Here we look at 11 point defects in crystals that contain zinc. The table shows their defect formation energy, outward shift of the neighbours and maximum gap near the Fermi level. We calculated these values with r2SCAN, using VASP 6.6.1.

```
crystal     crystal structure                                             defect  defect formation energy (eV)  mean outward shift of neighbours (Å)  max. gap near the Fermi level (eV)
MgZn3O4                  P3m1          O vacancy (site 4 of 8), cell of 47 atoms                         5.882                                 −0.09                                0.95
Zn2CdS3                  P3m1         Zn vacancy (site 1 of 2), cell of 23 atoms                         4.500                                 −0.02                                2.11
Zn2Cd2Se3S                 Pm         Se vacancy (site 3 of 3), cell of 31 atoms                         3.544                                 −0.07                                1.71
Zn3Te2Se                 P3m1  Se-on-Te antisite (site 1 of 2), cell of 24 atoms                        −0.508                                 −0.12                                1.12
Zn6TeSe3S2                 Pm          S vacancy (site 2 of 2), cell of 23 atoms                         4.036                                 −0.05                                1.34
Zn3Be2SeS4                R3m   Se-on-S antisite (site 2 of 4), cell of 40 atoms                         0.576                                  0.08                                2.72
MgZn2O3                  P3m1          O vacancy (site 5 of 6), cell of 35 atoms                         4.207                                 −0.22                                1.91
Mg2ZnO3                  P2/m          O vacancy (site 4 of 4), cell of 47 atoms                         6.278                                 −0.04                                2.52
ZnCd3S4                    Cm   S-on-Cd antisite (site 2 of 3), cell of 32 atoms                         3.261                                  0.19                                1.41
Zn3SeS2                C222_1          S vacancy (site 2 of 2), cell of 23 atoms                         4.008                                 −0.09                                2.16
RbZn4As3               P4/mmm                       Rb vacancy, cell of 31 atoms                         2.301                                 −0.01                                0.30
```

The maximum gap near the Fermi level and the defect formation energy do not follow each other in any clear way. Knowing one does not tell you the other in this table. The maximum gap near the Fermi level is largest for the Se-on-S antisite in Zn3Be2SeS4. Its value is 2.72 eV. The maximum gap near the Fermi level is smallest for the Rb vacancy in RbZn4As3. Its value is 0.30 eV.

All defects here are neutral. Their energies assume that atoms are exchanged with the pure elements.